### Computed longitudinal speed of sound and Poisson's ratio of crystals of space group Cmmm

The table lists the longitudinal speed of sound and Poisson's ratio of 8 crystals of space group Cmmm, calculated with PBE in VASP. The mean atomic mass is not a result of the calculations but follows from the formula.

```
crystal   mean atomic mass (u)  longitudinal speed of sound (km/s)  Poisson's ratio
HfSiO4                   45.10                                7.59            0.269
YAlIn2N4                 50.19                                6.56            0.278
IrRu3O8                  51.95                                7.00            0.330
ZnCdO2                   52.45                                4.81            0.393
HfGeO4                   52.52                                6.77            0.274
ScTaN2O                  53.98                                6.08            0.384
HfSnO4                   60.20                                6.40            0.290
HfWO4                    71.05                                5.96            0.342
```

A higher Poisson's ratio tends to go with a lower longitudinal speed of sound. IrRu3O8 breaks the pattern relative to YAlIn2N4. Its Poisson's ratio is higher (0.330 against 0.278), and still its longitudinal speed of sound is higher (7.00 km/s against 6.56 km/s). Along HfSiO4 0.269, HfGeO4 0.274, HfSnO4 0.290, one element descends its group and the Poisson's ratio rises step by step.